Calculated values only: density, mean nearest-neighbour distance and electronic permittivity of 8 crystals of three elements, obtained with Quantum ESPRESSO 7.5 at the PBEsol level.

```
crystal    structure  density (g/cm³)  mean nearest-neighbour distance (Å)  electronic relative permittivity
Li2Zn3Te4      P-43m             5.12                                 2.66                             7.923
Sr3PbS4        Pm-3m             4.72                                 2.97                             7.758
Al4InN5         R-3m             5.32                                 2.07                             6.027
ZnIn2O4       spinel             6.74                                 2.06                             4.723
Mg3CdO4        Pm-3m             4.87                                 2.20                             4.024
K7LiS4         P-43m             1.85                                 3.05                             3.267
K4BrCl3        Im-3m             2.63                                 3.27                             2.764
CsLi3F4        Pm-3m             2.90                                 2.54                             2.202
```

A larger mean nearest-neighbour distance tends to come with a lower density in this set. Compare Li2Zn3Te4 with Mg3CdO4. The mean nearest-neighbour distance of Li2Zn3Te4 is 2.66 Å, that of Mg3CdO4 2.20 Å, and yet the density of Li2Zn3Te4 (5.12 g/cm³) is higher than that of Mg3CdO4 (4.87 g/cm³). At 6.74 g/cm³, the density of ZnIn2O4 is the highest in the set, while K7LiS4 sits at the bottom with 1.85 g/cm³.